For each of 17 films with (010) faces, the table gives the ionisation energy, electron affinity and band gap as calculated with LDA in Quantum ESPRESSO.

\begin{tabular}{lrrrrr}
\hline
crystal & crystal structure & film & ionisation energy (eV) & electron affinity (eV) & band gap (eV) \\
\hline
CsPbBr3(010) & Pnma & 4.5 Å & 6.139 & 3.0 & 3.1 \\
BiSeI(010) & Pnma & 6.3 Å & 5.582 & 4.5 & 1.1 \\
Hf3TiO8(010) & Immm & 10.0 Å & 7.512 & 5.3 & 2.2 \\
ZrPbS3(010) & Pnma & 3.7 Å & 6.357 & 4.3 & 2.0 \\
SiSn(010) & Imm2 & 4.2 Å, H-capped & 4.500 & 3.9 & 0.6 \\
Li2TaNbN4(010) & C2/m & 7.6 Å & 4.628 & 4.1 & 0.5 \\
HfO2(010) & P2\_1/c & 10.3 Å & 3.861 & 2.0 & 1.8 \\
TiO2(010) & Pnma & 7.4 Å & 8.039 & 4.7 & 3.4 \\
GaB2AsN2(010) & Cm & 7.5 Å & 5.329 & 4.3 & 1.0 \\
Al2Ga2InAs5(010) & Imm2 & 8.1 Å & 5.227 & 4.3 & 0.9 \\
TiSiO4(010) & Cmmm & 12.5 Å & 7.946 & 6.9 & 1.0 \\
ZnCd2Te2S(010) & Imm2 & 6.5 Å & 5.193 & 4.4 & 0.8 \\
CdSb(010) & Pbca & 4.1 Å & 4.703 & 3.8 & 0.9 \\
Sb4Te3S3(010) & C2/m & 8.1 Å & 5.073 & 4.3 & 0.8 \\
ScInN2(010) & Pmmn & 4.5 Å & 4.378 & 3.0 & 1.4 \\
BaZn2As2(010) & Pnma & 8.4 Å & 3.969 & 3.3 & 0.7 \\
V2Mn2O7(010) & C2/m & 4.3 Å & 4.712 & 4.5 & 0.2 \\
\hline
\end{tabular}

Where the electron affinity is larger, the ionisation energy is mostly higher too. An exception to this is V2Mn2O7(010). Its electron affinity (4.5 eV) is larger than that of CsPbBr3(010) (3.0 eV), yet its ionisation energy (4.712 eV) is lower than the 6.139 eV of CsPbBr3(010). In this set, TiSiO4(010) has the largest electron affinity and HfO2(010) the smallest electron affinity, with values of 6.9 eV and 2.0 eV.